### Calculated elastic constant C11 and shear modulus for crystals of three elements

The following table gives calculated values of elastic constant C11 and shear modulus for 19 crystals of three elements. All calculations used PET-MAD-S 1.6 and were run in UPET.

```
crystal            C11 (GPa)  shear modulus (GPa)
K4CdSb2 (R-3m)         23.55                 5.22
In2TeS2 (I4_1md)       39.03                12.16
Cd2PbP2 (P-4m2)        96.85                14.00
Mg3Te2Se (I-4m2)       62.44                14.78
BeAuSb (P6_3mc)       109.24                15.24
Li2AlAg (Heusler)      44.18                17.67
La3YC (Pm-3m)          71.33                18.66
Zn5Cd3S8 (P3m1)        98.85                23.86
In6AsP5 (P3m1)        107.97                28.71
Pd8PI (P-4)           166.00                32.35
LiIn2Ir (Heusler)     129.89                42.49
Ga2AsP (R3m)          137.21                44.58
Zr2AlSb3 (P-4m2)      134.47                51.15
Ta2SeS (P-6m2)        184.50                54.77
Zr2MoN3 (P-3m1)       339.65                87.22
AlMoC (P31m)          348.55               101.68
TaNb4N5 (I4/m)        452.17               109.41
Ti6NbN7 (R-3m)        435.97               145.41
Zr2VN3 (P-6m2)        435.53               147.49
```

Of all entries, TaNb4N5 has the highest elastic constant C11 (452.17 GPa) and K4CdSb2 the lowest (23.55 GPa). Crystals with a higher shear modulus tend to have a higher elastic constant C11 as well. An exception: Li2AlAg has a higher shear modulus than Cd2PbP2 (17.67 GPa and 14.00 GPa), but the elastic constant C11 of Li2AlAg, 44.18 GPa, is lower than that of Cd2PbP2, 96.85 GPa. The 4 crystals that contain nitrogen have a mean elastic constant C11 of 415.83 GPa. The others have a mean of 116.94 GPa.